The mean nearest-neighbour distance and formation energy of crystals of four elements from calculations

Below, the table shows the mean nearest-neighbour distance and formation energy of 10 crystals of four elements, as we calculate them with PBEsol in VASP. We do not calculate the mean atomic mass. We take it from the formula of each crystal.

| crystal | mean nearest-neighbour distance (Å) | formation energy (eV/atom) | mean atomic mass (u) |
|---|---|---|---|
| Hf2WSiO8 (Imm2) | 1.8912 | −2.847 | 58.1 |
| ZnAlInO4 (Imma) | 1.9740 | −2.102 | 38.7 |
| Nb2Ag2N3F3 (C2) | 2.0336 | −1.259 | 50.1 |
| Ti2Mo2CN (Cmmm) | 2.0609 | −0.770 | 52.3 |
| HfAg2PbO4 (P-6m2) | 2.1523 | −1.240 | 83.2 |
| Ca12Si3GeO4 (Pmm2) | 2.4855 | −1.567 | 35.1 |
| SrCaNi4As4 (C2/m) | 2.4965 | −0.706 | 66.2 |
| TaWMo3As5 (P3m1) | 2.5455 | −0.269 | 102.7 |
| AlIn3Sb2P2 (C2) | 2.5596 | −0.124 | 84.6 |
| Pb4TeSe2S (Cm) | 3.0206 | −0.488 | 143.3 |

The formation energy and the mean nearest-neighbour distance mostly rise together: a higher formation energy usually comes with a larger mean nearest-neighbour distance. Compared with Ca12Si3GeO4, Ti2Mo2CN goes against the trend. It has a higher formation energy, −0.770 eV/atom instead of −1.567 eV/atom, and still its mean nearest-neighbour distance of 2.0609 Å is smaller than the 2.4855 Å of Ca12Si3GeO4. AlIn3Sb2P2 has the highest formation energy in the table (−0.124 eV/atom), and Hf2WSiO8 has the lowest formation energy (−2.847 eV/atom).